## Computed values of band gap and lattice parameter c in crystals of space group R3

The workflow computed band gap and lattice parameter c for 16 crystals of space group R3. It used BLYP as the method and SIESTA as the program. The results are collected in the following table. The band gaps here were calculated with BLYP. Such band gaps are usually smaller than measured ones.

| crystal | band gap (eV) | c (Å) |
|---|---|---|
| Mn2FeSnO6 | 0.0 | 14.02 |
| Mn3CrO6 | 0.0 | 13.80 |
| Mn2CdSnO6 | 0.0 | 14.51 |
| V3CrO6 | 0.0 | 13.97 |
| CrFe3O6 | 0.4 | 13.97 |
| Ti2AlCuO6 | 1.1 | 13.81 |
| HfTiAlCuO6 | 1.1 | 13.86 |
| Hf2AlCuO6 | 1.9 | 13.95 |
| KNaTaNbO6 | 2.2 | 14.09 |
| LiNb2AgO6 | 2.2 | 14.27 |
| ScGa2BiO6 | 2.3 | 14.35 |
| LaGa2BiO6 | 2.4 | 13.97 |
| KLiNb2O6 | 2.5 | 14.36 |
| Na2TaNbO6 | 2.6 | 13.97 |
| Al3BiO6 | 2.6 | 13.73 |
| NaLiNb2O6 | 3.0 | 14.18 |

The lattice parameter c ranges from 13.73 Å for Al3BiO6 to 14.51 Å for Mn2CdSnO6. The lattice parameter c does not follow the band gap in any clear way here. Consider the 4 crystals that contain aluminium. Their lattice parameter c averages 13.84 Å. The remaining crystals average 14.12 Å.